### Results for crystals of three elements: formation energy, volume per atom and density

Using SevenNet 0.13.0 at the SevenNet-l3i5 level, I obtained the formation energy, volume per atom and density of 8 crystals of three elements, as listed below. I obtained the mean atomic mass from the formula of each crystal, not from the calculations.

```
crystal           formation energy (eV/atom)  volume per atom (Å³)  density (g/cm³)  mean atomic mass (u)
Nb6P5C (P2/m)                          -0.77                15.741              6.4                 60.36
ZrHfO4 (I-4m2)                         -3.44                14.513              6.4                 55.62
Al4Ni2Mo3 (C222)                       -0.09                14.310              6.6                 57.02
ZnCrSi (C2)                            -0.01                13.224              6.1                 48.49
MgZn3O4 (Cm)                           -1.74                12.368              4.8                 35.56
GeSn3O8 (Pmm2)                         -1.60                11.922              6.5                 46.40
HfTi3O8 (Immm)                         -3.13                11.202              5.6                 37.51
ZrTi3O8 (Cmmm)                         -2.87                 9.918              5.1                 30.23
```

In most cases, the crystal with the higher mean atomic mass also has the larger volume per atom. I note an exception in Al4Ni2Mo3 and ZrHfO4: Al4Ni2Mo3 has the higher mean atomic mass (57.02 u, against 55.62 u for ZrHfO4), while its volume per atom of 14.310 Å³ is smaller than the 14.513 Å³ of ZrHfO4. I find the largest volume per atom for Nb6P5C (15.741 Å³) and the smallest for ZrTi3O8 (9.918 Å³).